### A table of volume per atom and density for crystals of space group C2/m

Take 8 crystals of space group C2/m. Their volume per atom and density were worked out with WC in SIESTA, and that is what the table shows. The mean atomic mass column is different from the others, since it comes straight from the formula rather than from any calculation.

| crystal | volume per atom (Å³) | density (g/cm³) | mean atomic mass (u) |
|---|---|---|---|
| Sc2AlN3 | 10.411 | 4.225 | 26 |
| AlGaO3 | 10.198 | 4.712 | 29 |
| Mn3Zn2O8 | 10.093 | 5.361 | 33 |
| Mn3Cd2O8 | 11.115 | 5.949 | 40 |
| GaIn2Cu3O6 | 12.858 | 6.306 | 49 |
| Mn3Hg2O8 | 11.443 | 7.747 | 53 |
| Ni3Sb4 | 18.582 | 8.465 | 95 |
| SnPb3 | 29.585 | 10.388 | 185 |

If you list the crystals by density, the mean atomic masses come out in the same order without a single exception. Of all the crystals here, the density is highest for SnPb3 (10.388 g/cm³) and lowest for Sc2AlN3 (4.225 g/cm³).